Calculations with rev-vdW-DF2 in VASP provide the band gap, density, lattice parameter c and mean nearest-neighbour distance of 7 crystals of the CdI2 type that contain tin, which are given in the table below.

| crystal | band gap (eV) | density (g/cm³) | c (Å) | mean nearest-neighbour distance (Å) |
|---|---|---|---|---|
| BaSn2 | 0.000 | 5.869 | 5.4814 | 3.139 |
| SnTe2 | 0.000 | 6.612 | 5.7037 | 3.070 |
| SnBr2 | 1.797 | 4.536 | 6.3040 | 3.013 |
| SnCl2 | 1.980 | 3.537 | 5.6953 | 2.875 |
| SnSe2 | 0.302 | 5.830 | 6.0880 | 2.746 |
| SnS2 | 1.153 | 4.399 | 5.8617 | 2.595 |
| SnO2 | 1.667 | 6.128 | 4.5358 | 2.116 |

On the whole, the crystals with the higher density are those with the smaller band gap. An exception is SnO2. Its density of 6.128 g/cm³ exceeds the 5.830 g/cm³ of SnSe2, but its band gap, 1.667 eV, is larger than that of SnSe2, 0.302 eV. The band gap decreases at every step of the series SnO2 1.667 eV, SnS2 1.153 eV, SnSe2 0.302 eV, SnTe2 0.000 eV, in which one element is replaced by the next one down its group.